## Calculated defect formation energy and gap between filled and empty levels for point defects in crystals that contain molybdenum

This page lists the defect formation energy and gap between filled and empty levels of 9 point defects in crystals that contain molybdenum. I calculated all values with rVV10 in VASP.

```
crystal    crystal structure                                                       defect  defect formation energy (eV)  gap between filled and empty levels (eV)
MoCl3                   C2/m                                 Mo vacancy, cell of 31 atoms                         -2.33                                       0.1
WMo3Te8                 Pmm2                   Te vacancy (site 3 of 4), cell of 23 atoms                          2.66                                       0.2
WMoSe3S                 P3m1                                  S vacancy, cell of 23 atoms                          3.33                                       0.1
MoTeS                     Cm                    S vacancy (site 3 of 3), cell of 26 atoms                          3.34                                       0.4
Mo4Te5Se3                 Cm                   Mo vacancy (site 4 of 4), cell of 23 atoms                          3.43                                       0.0
WMoTe3S                 P3m1                            S-on-W antisite, cell of 24 atoms                          3.47                                       0.0
WMoO6                     Pm                    O vacancy (site 6 of 6), cell of 31 atoms                          3.55                                       0.0
WMoTeSe3                  Cm         Mo vacancy (next to 4 Se and 2 Te), cell of 23 atoms                          3.62                                       0.0
Mo2Te3Se                P3m1  Se-on-Mo antisite (next to 3 Se and 3 Te), cell of 24 atoms                          4.15                                       0.0
```

Defect formation energy ranges from -2.33 eV for the Mo vacancy in MoCl3 up to 4.15 eV for the Se-on-Mo antisite in Mo2Te3Se. Crystals with a larger gap between filled and empty levels mostly have a lower defect formation energy, though not in every case. One exception is the S vacancy in MoTeS: its gap between filled and empty levels is larger than that of the Mo vacancy in MoCl3 (0.4 eV against 0.1 eV), yet its defect formation energy is higher (3.34 eV against -2.33 eV). Of the entries, 6 contain tellurium. Their mean defect formation energy is 3.45 eV, while the other crystals come to 1.52 eV.

The defects are neutral, and their energies are for atoms exchanged with the pure elements.